**Calculated band gap, energy above the bulk and ionisation energy of sheets that contain lead**

The table lists the band gap, energy above the bulk and ionisation energy of 12 sheets that contain lead, calculated with PBE+D3(BJ) in VASP.

| crystal | form | band gap (eV) | energy above the bulk (J/m²) | ionisation energy (eV) |
|---|---|---|---|---|
| SrPbI2Br2 | single layer | 2.850 | 0.160 | 6.626 |
| MgPb3I8 | 2 layers | 2.522 | 0.205 | 6.093 |
| PbI2 | 2 layers | 2.451 | 0.202 | 6.252 |
| PbO | 2 layers | 2.397 | 0.402 | 4.686 |
| SnPb3I8 | single layer | 2.225 | 0.194 | 5.981 |
| SnPbI4 | 2 layers | 2.108 | 0.205 | 5.883 |
| MnPbI2Cl2 | 2 layers | 1.843 | 0.222 | 5.919 |
| TiPbBr6 | single layer | 1.496 | 0.209 | 6.757 |
| TiPbI3Cl3 | single layer | 1.207 | 0.186 | 6.316 |
| SnPbO2 | 4 layers | 0.787 | 0.548 | 4.711 |
| SnPbI6 | 2 layers | 0.738 | 0.228 | 6.073 |
| GePbAs2 | 2 layers | 0.160 | 0.681 | 4.676 |

Among these crystals, the ionisation energy is highest for TiPbBr6, at 6.757 eV, and lowest for GePbAs2, at 4.676 eV. In general, the energy above the bulk is lower where the ionisation energy is higher. The tendency fails for TiPbBr6 and SnPb3I8. Although TiPbBr6 has the higher ionisation energy, 6.757 eV against 5.981 eV, its energy above the bulk of 0.209 J/m² is higher than the 0.194 J/m² of SnPb3I8. Another case is SnPbI6, whose ionisation energy (6.073 eV) is higher than that of SnPbI4 (5.883 eV), while its energy above the bulk (0.228 J/m²) is higher than that of SnPbI4 (0.205 J/m²).